Here 8 crystals that contain germanium are set side by side by their minimum optical phonon frequency, maximum zone-centre phonon frequency without LO shift and volume per atom. Every value was computed with PBE using CP2K.

| crystal | structure | min. optical phonon at Γ (cm⁻¹) | max. phonon at Γ, no LO shift (cm⁻¹) | volume per atom (Å³) |
|---|---|---|---|---|
| Si3GeO8 | C2/m | 205.80 | 874.6 | 8.48 |
| GeO2 | P4_2/mnm | 191.46 | 785.4 | 9.89 |
| ScInGe | half-Heusler | 94.52 | 175.7 | 25.35 |
| LaAl2Ge2 | P-3m1 | 93.82 | 277.0 | 23.04 |
| Zr2SiGe | Pmmm | 86.80 | 314.5 | 18.96 |
| TiVGe2 | Pmm2 | 81.42 | 328.4 | 15.54 |
| SiGe7 | Pmm2 | 73.32 | 370.9 | 23.52 |
| Ge3C | P-6m2 | 51.31 | 758.8 | 18.26 |

Of all the crystals listed, ScInGe has the largest volume per atom, namely 25.35 Å³, and Si3GeO8 the smallest, namely 8.48 Å³. In most cases, the crystals with the higher maximum zone-centre phonon frequency without LO shift turn out to be the ones with the smaller volume per atom. The comparison between SiGe7 and Zr2SiGe breaks the pattern. The maximum zone-centre phonon frequency without LO shift is 370.9 cm⁻¹ for SiGe7 and 314.5 cm⁻¹ for Zr2SiGe, but the volume per atom of SiGe7, 23.52 Å³, is larger than the 18.96 Å³ found for Zr2SiGe.